## Computed formation energy, minimum direct gap and volume per atom for a set of crystals of space group Amm2

Listed below are the formation energy, minimum direct gap and volume per atom of 11 crystals of space group Amm2, each computed at the PBEsol level with VASP 6.6.1.

| crystal | formation energy (eV/atom) | minimum direct gap (eV) | volume per atom (Å³) |
|---|---|---|---|
| ZrHfGe2O8 | -2.45 | 1.1 | 10.5 |
| Zr3SiO8 | -3.17 | 3.5 | 10.7 |
| KLaZr2O6 | -3.31 | 3.5 | 14.0 |
| SrCaZr2O6 | -3.32 | 3.8 | 14.1 |
| ZnGeO3 | -1.60 | 1.3 | 14.3 |
| SrZr2SnO6 | -2.95 | 3.4 | 14.3 |
| ZrTeO5 | -1.89 | 0.3 | 14.5 |
| VPb2AsO6 | -1.65 | 1.4 | 15.4 |
| SnH5CBr3N2 | -0.55 | 0.8 | 17.4 |
| Zr2HfTiS8 | -1.41 | 1.1 | 22.9 |
| Ta3VSe10 | -0.27 | 0.2 | 31.3 |

With 31.3 Å³, Ta3VSe10 showed the largest volume per atom of all entries. At the other end, the volume per atom of ZrHfGe2O8 was 10.5 Å³. The volume per atom tended to be larger where the formation energy was higher, with some exceptions. Compared with SrCaZr2O6, ZrHfGe2O8 had a higher formation energy (-2.45 eV/atom against -3.32 eV/atom) but a smaller volume per atom (10.5 Å³ against 14.1 Å³), contrary to the trend. A mean volume per atom of 13.5 Å³ was found for the 8 crystals that contain oxygen, against 23.9 Å³ for the others.